## Calculated outward shift of the neighbours, maximum shift of a host atom and defect formation energy for point defects in crystals that contain barium

The table below lists the outward shift of the neighbours, maximum shift of a host atom and defect formation energy of 10 point defects in crystals that contain barium, all calculated with PBE in VASP.

```
crystal     crystal structure                                      defect  mean outward shift of neighbours (Å)  max. shift of a host atom (Å)  defect formation energy (eV)
BaNb2V2O11               R-3m                 V vacancy, cell of 31 atoms                                 0.320                           0.50                        15.226
BaSn2PbO6                Amm2                Sn vacancy, cell of 29 atoms                                 0.170                           0.86                         6.647
Ba2TaBiO6                I4/m                Ba vacancy, cell of 29 atoms                                 0.136                           0.57                         6.423
BaAl4PbTe8               P422  Al vacancy (site 1 of 2), cell of 27 atoms                                 0.121                           0.17                         3.488
Ba2LaCu3O7               Pmmm   O vacancy (site 4 of 4), cell of 25 atoms                                 0.117                           0.17                         1.985
BaSrTi2O6                Imm2   O vacancy (site 2 of 3), cell of 29 atoms                                 0.079                           0.12                         5.389
Ba2ZrSnO6                I4/m                Ba vacancy, cell of 29 atoms                                 0.066                           0.12                         8.604
Ba3Ti2TaO9             P4/mmm  Ba vacancy (site 1 of 2), cell of 29 atoms                                 0.037                           0.19                         3.708
BaCaNb2O6                Amm2   O vacancy (6-fold site), cell of 29 atoms                                -0.001                           0.13                         6.159
Ba2NbSnO6              P4/mmm  O vacancy (next to 2 Sn), cell of 29 atoms                                -0.146                           0.15                         2.837
```

Looking down the columns, crystals with a larger outward shift of the neighbours usually also show a larger maximum shift of a host atom. The O vacancy in BaSrTi2O6 and the O vacancy in Ba2NbSnO6 go against the trend. The outward shift of the neighbours is larger for the O vacancy in BaSrTi2O6 (0.079 Å versus -0.146 Å), but the maximum shift of a host atom of the O vacancy in BaSrTi2O6 (0.12 Å) is smaller than that of the O vacancy in Ba2NbSnO6 (0.15 Å).

These are neutral defects, with energies given for exchange of atoms with the pure elements.